## Crystals that contain sulfur compared by minimum optical phonon frequency and volume per atom

For 14 crystals that contain sulfur we calculated minimum optical phonon frequency and volume per atom with PET-OMAD-S, using UPET, and collected the results in the table.

```
crystal             min. optical phonon at Γ (cm⁻¹)  volume per atom (Å³)
ZnCuS2 (Pmc2_1)                               68.40                 18.02
TaS4 (P4/mcc)                                 93.15                 18.11
TaNbCu6S8 (P-42m)                             43.89                 20.00
Cd3SeS2 (P-3m1)                               59.57                 20.59
ZnSn2S3 (P-3m1)                              −39.39                 20.71
LiAlS2 (Pmmm)                                −87.16                 20.79
Hg3SeS2 (P-3m1)                              −92.07                 21.05
BeCd2HgS4 (Pm)                                30.32                 21.68
MgCdSn2PbS5 (I4mm)                           −32.70                 22.24
SnPbSeS (P3m1)                                37.42                 26.56
Mg2TeS (P-4m2)                                80.01                 27.47
Mg2Zn2Te3S (Pm)                               32.65                 27.92
HgPbSeS (P3m1)                                10.25                 31.67
Ba3Se2S (Immm)                                65.67                 34.16
```

Of all entries, TaS4 has the highest minimum optical phonon frequency (93.15 cm⁻¹) and Hg3SeS2 the lowest minimum optical phonon frequency (−92.07 cm⁻¹). Knowing the volume per atom of a crystal in this table tells little about its minimum optical phonon frequency. Compare Cd3SeS2 and ZnSn2S3. Their volumes per atom are nearly equal (20.59 Å³ against 20.71 Å³), yet the minimum optical phonon frequency of Cd3SeS2 is 59.57 cm⁻¹ and that of ZnSn2S3 is −39.39 cm⁻¹.

Negative values in the phonon table should be read as imaginary frequencies. If one appears, the structure as set up here is not stable.